**Films that contain platinum: mean nearest-neighbour distance, density of states near the Fermi level and work function**

The mean nearest-neighbour distance, density of states near the Fermi level and work function shown here for 14 films that contain platinum were not measured but calculated, with PBEsol as implemented in Quantum ESPRESSO 7.5.

| crystal | crystal structure | film | mean nearest-neighbour distance (Å) | DOS within 0.2 eV of the Fermi level (states/eV per atom) | work function (eV) |
|---|---|---|---|---|---|
| InPt2As(100) | Pmn2_1 | 7.4 Å | 2.5142 | 0.380 | 4.6 |
| CoNi2PtSi4(010) | – | 12 Å, Pt at the surface | 2.2808 | 0.408 | 4.7 |
| Pt2SiGe(010) | Pmc2_1 | 12.1 Å | 2.4075 | 0.450 | 4.7 |
| PdPtSi2(010) | Pmc2_1 | 12.0 Å | 2.3968 | 0.482 | 4.8 |
| ZrPtGe2(100) | Pmn2_1 | 8.2 Å | 2.5909 | 0.522 | 4.2 |
| Pt3Ge(010) | C2/m | 11.7 Å | 2.4785 | 0.605 | 5.3 |
| NiPtGe2(010) | Pmc2_1 | 6.0 Å | 2.3887 | 0.622 | 4.8 |
| NiPtTe2(11-20) | R3m | 7.8 Å | 2.5146 | 0.653 | 4.8 |
| Cu2Pt(100) | I4/mmm | 4.1 Å | 2.4810 | 0.747 | 5.1 |
| FeNiPt2(110) | – | 8 Å, Ni at the surface | 2.5336 | 0.832 | 5.2 |
| AlPt3(111) | Cu3Au type | 6.7 Å | 2.7004 | 0.943 | 5.3 |
| Y3AuPt(100) | – | 8 Å, Pt at the surface | 2.8275 | 1.064 | 3.4 |
| VPt2(010) | Immm | 5.7 Å | 2.6375 | 1.409 | 4.8 |
| NiPt2Ir(010) | – | 8 Å, Ni at the surface | 2.5538 | 1.431 | 5.2 |

Among these crystals, InPt2As(100) had the lowest density of states near the Fermi level (0.380 states/eV per atom) and NiPt2Ir(010) the highest (1.431 states/eV per atom). A tendency was apparent for the density of states near the Fermi level to be higher in crystals whose mean nearest-neighbour distance was larger.

An exception to this tendency was InPt2As(100): its mean nearest-neighbour distance was larger than that of NiPtGe2(010) (2.5142 Å against 2.3887 Å), yet its density of states near the Fermi level was lower (0.380 states/eV per atom against 0.622 states/eV per atom). For the rest of the table the mean density of states near the Fermi level was 0.837 states/eV per atom, whereas for the 3 crystals that contain silicon it was 0.447 states/eV per atom. A similar mean nearest-neighbour distance did not imply a similar density of states near the Fermi level: FeNiPt2(110) and NiPt2Ir(010), with 2.5336 Å and 2.5538 Å, had a density of states near the Fermi level of 0.832 states/eV per atom and 1.431 states/eV per atom respectively.